Crystals of space group Pmn2_1: mean nearest-neighbour distance and density

Listed in this table are 12 crystals of space group Pmn2_1, together with their mean nearest-neighbour distance and density. All values were calculated with r2SCAN using VASP 6.6.1.

| crystal | mean nearest-neighbour distance (Å) | density (g/cm³) |
|---|---|---|
| TaNbO4 | 1.99 | 7.91 |
| ZrHfSi2 | 2.59 | 7.83 |
| TaVO4 | 1.91 | 7.31 |
| Cu2HgSiO4 | 1.80 | 7.26 |
| ZrTiSn2 | 2.82 | 7.22 |
| NbMoSiC | 2.28 | 7.20 |
| Mg2Cu2SnSb | 2.66 | 5.88 |
| Cd2TeS | 2.62 | 5.33 |
| SiGe2C | 2.07 | 5.09 |
| ZrTiSi2 | 2.53 | 5.00 |
| AlAgSe2 | 2.40 | 4.89 |
| BeSiN2 | 1.71 | 3.18 |

The largest mean nearest-neighbour distance in the table belongs to ZrTiSn2 (2.82 Å). The smallest is that of BeSiN2 (1.71 Å). For the crystals listed, knowledge of the mean nearest-neighbour distance gives little indication of the density.